Sheets that contain tin: ionisation energy, electron affinity and minimum direct gap

The following table gives ionisation energy, electron affinity and minimum direct gap for 8 sheets that contain tin. These are calculated values, obtained with GPAW 26.7.0 at the HSE06@PBE level. All structures were first relaxed at the rev-vdW-DF2 level.

| crystal | form | ionisation energy (eV) | electron affinity (eV) | minimum direct gap (eV) |
|---|---|---|---|---|
| Sn2TeSe | 2 layers | 4.40 | 3.36 | 1.045 |
| GeSnTe2 | single layer | 4.65 | 3.59 | 1.132 |
| SnSb2Te4 | parallel, Te over a deeper Te | 4.72 | 4.18 | 0.539 |
| GeSnPI | single layer | 5.42 | 3.90 | 1.538 |
| MgSnO2 | 2 layers | 5.44 | 3.43 | 2.607 |
| GeSnPCl | single layer | 5.81 | 4.26 | 1.839 |
| PtSn3Se8 | single layer | 6.22 | 4.78 | 1.447 |
| MoSnO5 | 2 layers | 9.51 | 5.38 | 4.617 |

Of the crystals listed, MoSnO5 has the highest ionisation energy (9.51 eV) and Sn2TeSe the lowest (4.40 eV). There is a general tendency for the electron affinity to be larger where the ionisation energy is higher. MgSnO2 and SnSb2Te4 are an exception: the ionisation energy of MgSnO2 is higher (5.44 eV against 4.72 eV), but its electron affinity of 3.43 eV is smaller than that of SnSb2Te4 (4.18 eV). For the 3 entries that contain tellurium, the mean ionisation energy is 4.59 eV. The remaining entries have a mean of 6.48 eV.